## Crystals of space group P-1: volume per atom and band gap

We calculated volume per atom and band gap for 11 crystals of space group P-1 with PBE, using VASP 6.6.1. The table gives the results.

| crystal | volume per atom (Å³) | band gap (eV) |
|---|---|---|
| NiPd2PtSi4 | 14.5 | 0.000 |
| TaNbMo2As4 | 17.3 | 0.000 |
| Sc8AlGaN10 | 11.1 | 0.354 |
| Pb5TeS4 | 28.7 | 0.572 |
| CaV4CuO12 | 13.9 | 0.719 |
| Na4SeO5 | 12.8 | 1.219 |
| NaLiAg8Cl10 | 21.7 | 1.385 |
| CsSb2S4 | 31.9 | 1.460 |
| ZrSiGe2O8 | 10.1 | 2.072 |
| Li2BiAsF12 | 13.9 | 2.778 |
| RbInBP2HO9 | 13.0 | 4.035 |

The band gap and the volume per atom show no clear relation in this table. The largest volume per atom is found for CsSb2S4 and the smallest volume per atom for ZrSiGe2O8, at 31.9 Å³ and 10.1 Å³. The 4 crystals that contain oxygen have a mean volume per atom of 12.4 Å³, the others one of 19.9 Å³.